For 10 crystals that contain aluminium, the maximum atomic spin moment and band gap were calculated with HSE06 using VASP. The results are collected in the following table. Prior to these calculations, all structures had been relaxed using PBEsol. The mean atomic mass is derived from the formula alone and does not come from the calculations.

```json
[
  {"crystal": "Gd2AlGaO6", "structure": "R3", "max. spin moment of an atom (μB)": 6.848, "mean atomic mass (u)": 51, "band gap (eV)": 5.681},
  {"crystal": "YbGdAl2O6", "structure": "P-3m1", "max. spin moment of an atom (μB)": 6.835, "mean atomic mass (u)": 48, "band gap (eV)": 5.202},
  {"crystal": "LaDyAl2O6", "structure": "R32", "max. spin moment of an atom (μB)": 4.917, "mean atomic mass (u)": 45, "band gap (eV)": 5.077},
  {"crystal": "AlFeO3", "structure": "R3c", "max. spin moment of an atom (μB)": 4.216, "mean atomic mass (u)": 26, "band gap (eV)": 3.194},
  {"crystal": "AlFe2BiO6", "structure": "R3", "max. spin moment of an atom (μB)": 4.120, "mean atomic mass (u)": 44, "band gap (eV)": 2.706},
  {"crystal": "Al2NiS4", "structure": "C2/m", "max. spin moment of an atom (μB)": 1.455, "mean atomic mass (u)": 34, "band gap (eV)": 2.498},
  {"crystal": "MnAlFe2", "structure": "Heusler", "max. spin moment of an atom (μB)": 3.198, "mean atomic mass (u)": 48, "band gap (eV)": 0.251},
  {"crystal": "NbCr2AlS6", "structure": "R3", "max. spin moment of an atom (μB)": 2.896, "mean atomic mass (u)": 42, "band gap (eV)": 0.000},
  {"crystal": "NbCr2AlSe6", "structure": "R3", "max. spin moment of an atom (μB)": 3.027, "mean atomic mass (u)": 70, "band gap (eV)": 0.000},
  {"crystal": "NbCr2AlTe6", "structure": "R3", "max. spin moment of an atom (μB)": 3.209, "mean atomic mass (u)": 99, "band gap (eV)": 0.000}
]
```

On the whole, the band gap is larger where the maximum atomic spin moment is larger, though the tendency is not strict. NbCr2AlTe6 and Al2NiS4 run against this tendency. NbCr2AlTe6 has the larger maximum atomic spin moment of the two (3.209 μB against 1.455 μB), yet its band gap is smaller (0.000 eV against 2.498 eV). The 5 crystals that contain oxygen have a mean maximum atomic spin moment of 5.387 μB, the remaining ones a mean of 2.757 μB. Gd2AlGaO6 shows the largest maximum atomic spin moment, 6.848 μB, whereas Al2NiS4 shows the smallest, 1.455 μB. For NbCr2AlS6 2.896 μB, NbCr2AlSe6 3.027 μB, NbCr2AlTe6 3.209 μB, which differ only by one element taken down its group, the maximum atomic spin moment rises from each member to the next. Not all of the crystals considered need be obtainable in practice. Calculations of this kind do not decide the matter, and some exist only on paper.